**The surface energy and mean nearest-neighbour distance of films that contain zirconium**

This section collects the surface energy and mean nearest-neighbour distance of 12 films that contain zirconium. Every value was obtained from MACE-MPA-0 calculations carried out in MACE.

| crystal | crystal structure | film | surface energy (J/m²) | mean nearest-neighbour distance (Å) |
|---|---|---|---|---|
| ZrHf(11-20) | WC type | 6.4 Å | 1.73 | 3.02 |
| Zr2AuIrSn2(11-20) | R3m | 11.3 Å | 1.35 | 2.72 |
| Zr2NiPt(010) | P2_1/m | 6.3 Å | 1.70 | 2.64 |
| LiZrSiAs(100) | P4/nmm | 3.6 Å | 1.24 | 2.51 |
| ZrC(001) | rock salt | 9.3 Å | 2.09 | 2.31 |
| ZrHf5N6(100) | C2/m | 13.5 Å | 1.41 | 2.22 |
| ZrMo2N3(010) | Cmc2_1 | 15.0 Å | 1.52 | 2.17 |
| Zr2HfTiN2(010) | Amm2 | 11.4 Å | 1.99 | 2.16 |
| ZrNbCN(11-20) | R3m | 8.0 Å | 2.49 | 2.16 |
| Zr3MoN4(11-20) | P-6m2 | 6.2 Å | 1.80 | 2.14 |
| ZrTi2NbN4(11-20) | R3m | 6.1 Å | 2.19 | 2.05 |
| ZrSiC2(10-10) | P6_3mc | 5.9 Å | 1.14 | 1.93 |

Within this set, the mean nearest-neighbour distance of a crystal gives little indication of its surface energy. The mean nearest-neighbour distance is nearly identical for ZrNbCN(11-20) and Zr3MoN4(11-20), at 2.16 Å and 2.14 Å, but their surface energy differs markedly, being 2.49 J/m² and 1.80 J/m² respectively.